**Formation energy and effective electron mass of crystals of four elements**

For 11 crystals of four elements, formation energy and effective electron mass were calculated with PBEsol using Quantum ESPRESSO and are tabulated below.

```
crystal     structure  formation energy (eV/atom)  electron mass (mₑ)
Ga2In3AsP4       Imm2                      −0.252                0.05
CsMgAgSe2       P-4m2                      −0.409                0.12
AlGa2BN4         P3m1                      −0.769                0.29
YScAl2N4         Cmmm                      −1.354                0.22
NaAgBrF           R3m                      −1.370                0.34
Cs2LiGaCl6       R-3m                      −1.730                0.77
Al2GeSnO6          R3                      −2.123                0.70
Mg2TiGeO6          R3                      −2.611                1.35
Sc4ZnCdO8         R3m                      −2.856                0.51
Sr2ZrTiO6      P4/mbm                      −3.325                0.64
SrCaHf2O6      P4/mmm                      −3.383                0.49
```

Crystals with a larger effective electron mass mostly have a lower formation energy. Compared with SrCaHf2O6, Cs2LiGaCl6 has the larger effective electron mass (0.77 mₑ against 0.49 mₑ), yet its formation energy of −1.730 eV/atom is higher than the −3.383 eV/atom of SrCaHf2O6. The mean formation energy is −2.860 eV/atom among the 5 crystals that contain oxygen and −0.981 eV/atom among the others.